# Crystals that contain gold: volume per atom, maximum zone-centre phonon frequency without LO shift, formation energy and transverse speed of sound

19 crystals that contain gold, each with its volume per atom, maximum zone-centre phonon frequency without LO shift, formation energy and transverse speed of sound. The numbers come from my PET-OMat-S calculations in UPET.

| crystal | structure | volume per atom (Å³) | max. phonon at Γ, no LO shift (cm⁻¹) | formation energy (eV/atom) | transverse speed of sound (km/s) |
|---|---|---|---|---|---|
| ZrHfAl2Au2 | P-62m | 18.61 | 318.50 | -0.61 | 2.33 |
| La2ZnAu | P4/mmm | 26.81 | 108.32 | -0.56 | 1.52 |
| HfAlAu | half-Heusler | 20.66 | 245.83 | -0.53 | 2.14 |
| HfGaAu | half-Heusler | 20.49 | 167.29 | -0.50 | 2.03 |
| TiGaAu | half-Heusler | 18.84 | 223.71 | -0.41 | 2.33 |
| AuPd2Sn | P4/mmm | 17.30 | 158.49 | -0.37 | 1.52 |
| MnCuAuPt | Pmm2 | 14.96 | 208.98 | -0.21 | 1.95 |
| In3Ni2Au | Cmmm | 19.28 | 211.04 | -0.18 | 1.95 |
| CoAgAu4Sn6 | P3m1 | 22.60 | 218.86 | -0.13 | 1.40 |
| AuPd3 | Cu3Au type | 15.92 | 194.04 | -0.07 | 1.68 |
| Ag5Au4 | I4/mmm | 17.82 | 141.03 | -0.06 | 1.28 |
| AuSnBi | P3m1 | 27.51 | 125.29 | -0.06 | 0.83 |
| Ag5AuSn2 | Pmm2 | 19.43 | 133.47 | -0.05 | 1.18 |
| LaNbCoAu | Amm2 | 21.24 | 178.44 | -0.05 | 1.60 |
| NiCuAuSn | Pmm2 | 15.66 | 205.09 | -0.03 | 1.53 |
| In2AuSb3 | Imm2 | 34.29 | 152.48 | 0.00 | 0.80 |
| Ni3Au | R-3m | 12.85 | 273.14 | 0.17 | 2.21 |
| CoAg2Au | Pmm2 | 16.30 | 185.97 | 0.24 | 1.56 |
| Co5Ag6Au | P3m1 | 15.10 | 257.21 | 0.25 | 1.78 |

For La2ZnAu and NiCuAuSn the transverse speed of sound is almost equal (1.52 km/s, 1.53 km/s). Their maximum zone-centre phonon frequencies without LO shift differ clearly, 108.32 cm⁻¹ and 205.09 cm⁻¹. A higher transverse speed of sound tends to go with a higher maximum zone-centre phonon frequency without LO shift, though not in every case. HfGaAu and CoAgAu4Sn6 go against this. HfGaAu has the higher transverse speed of sound (2.03 km/s against 1.40 km/s), yet its maximum zone-centre phonon frequency without LO shift is lower: 167.29 cm⁻¹ against 218.86 cm⁻¹. The tendency fails likewise for La2ZnAu and In2AuSb3. Of the two, La2ZnAu has the higher transverse speed of sound (1.52 km/s versus 0.80 km/s), but its maximum zone-centre phonon frequency without LO shift is lower, at 108.32 cm⁻¹ versus 152.48 cm⁻¹. The 3 crystals that contain hafnium have a mean transverse speed of sound of 2.17 km/s. The others average 1.57 km/s.